**Table of defect formation energy and maximum shift of a host atom for germanium vacancies**

Below are 7 germanium vacancies with their defect formation energy and maximum shift of a host atom. The values come from MACE-MPA-0 calculations in MACE.

| crystal | crystal structure | defect | defect formation energy (eV) | max. shift of a host atom (Å) |
|---|---|---|---|---|
| Mg2SiGeO6 | R3 | Ge vacancy, cell of 39 atoms | 10.57 | 0.340 |
| Si8Ge3Sn | P3m1 | Ge vacancy (site 3 of 3), cell of 35 atoms | 2.69 | 0.293 |
| Si7Ge3 | C2 | Ge vacancy (site 2 of 2), cell of 39 atoms | 2.56 | 0.326 |
| Si3Ge6Sn | R3m | Ge vacancy (site 4 of 6), cell of 29 atoms | 2.28 | 0.385 |
| SiGe7 | R3m | Ge vacancy (site 4 of 7), cell of 31 atoms | 1.74 | 0.375 |
| Si4Ge4SnC | Cm | Ge vacancy (site 1 of 4), cell of 29 atoms | 0.64 | 0.638 |
| Si3GeSnC3 | P3m1 | Ge vacancy, cell of 31 atoms | -0.79 | 0.452 |

The extremes of maximum shift of a host atom are the Ge vacancy in Si4Ge4SnC with 0.638 Å and the Ge vacancy in Si8Ge3Sn with 0.293 Å. Where the defect formation energy is higher, the maximum shift of a host atom is mostly smaller. The tendency does not hold for the Ge vacancy in Mg2SiGeO6 and the Ge vacancy in Si8Ge3Sn. Although the Ge vacancy in Mg2SiGeO6 has the higher defect formation energy of the two (10.57 eV, 2.69 eV), its maximum shift of a host atom of 0.340 Å is larger than the 0.293 Å of the Ge vacancy in Si8Ge3Sn.

All defects are taken as neutral, with energies referred to the pure elements for the atoms exchanged.